The table lists the maximum lasting d-shell moment and maximum instantaneous d-shell moment of 13 crystals that contain gallium, calculated with PBEsol+DMFT in w2dynamics. The crystal structures had been relaxed beforehand with r2SCAN. The DMFT results are for the paramagnetic state at 600 K. The mean atomic mass is not a result of the calculations but follows from the formula.

\begin{tabular}{lrrrr}
\hline
crystal & structure & max. lasting moment of a d shell (μB) & max. instantaneous moment of a d shell (μB) & mean atomic mass (u) \\
\hline
TiGaO3 & R3c & 0.96 & 1.3 & 33.12 \\
VGaO3 & R3c & 1.95 & 2.1 & 33.73 \\
Li4AlGaRh2 & P-4m2 & 0.03 & 1.1 & 41.29 \\
Al3GaFe2 & C2 & 0.06 & 1.7 & 43.73 \\
TaNbGa2O8 & P2 & 0.05 & 1.4 & 45.11 \\
Li2GaRh & F-43m & 0.01 & 1.1 & 46.63 \\
V2MnGaCo4 & I4mm & 3.32 & 3.5 & 57.78 \\
Cr2Ga & I4/mmm & 0.28 & 2.0 & 57.91 \\
Mn3GaCo4 & Cmmm & 3.31 & 3.5 & 58.78 \\
Al3GaRu2 & C2 & 0.00 & 1.4 & 58.80 \\
GaFe2Co & F-43m & 2.44 & 2.7 & 60.09 \\
GaRu3Ge2 & P6/mmm & 0.28 & 1.5 & 86.37 \\
NbGaPt & half-Heusler & 0.02 & 1.7 & 119.24 \\
\hline
\end{tabular}

At the ends of the range of the maximum lasting d-shell moment stand V2MnGaCo4 (3.32 μB) and Al3GaRu2 (0.00 μB). The maximum lasting d-shell moment and the maximum instantaneous d-shell moment tend to rise together, with a larger maximum lasting d-shell moment usually accompanied by a larger maximum instantaneous d-shell moment. One departure from this is found for TiGaO3 compared with NbGaPt. The maximum lasting d-shell moment is larger for TiGaO3 (0.96 μB against 0.02 μB), but the maximum instantaneous d-shell moment is smaller (1.3 μB against 1.7 μB). The tendency is also broken by Li4AlGaRh2 and Al3GaRu2: the maximum lasting d-shell moment is larger for Li4AlGaRh2 (0.03 μB) than for Al3GaRu2 (0.00 μB), yet the maximum instantaneous d-shell moment of Li4AlGaRh2, 1.1 μB, is smaller than the 1.4 μB found for Al3GaRu2. A mean maximum lasting d-shell moment of 3.02 μB is obtained for the 3 crystals that contain cobalt, compared with 0.36 μB for the rest.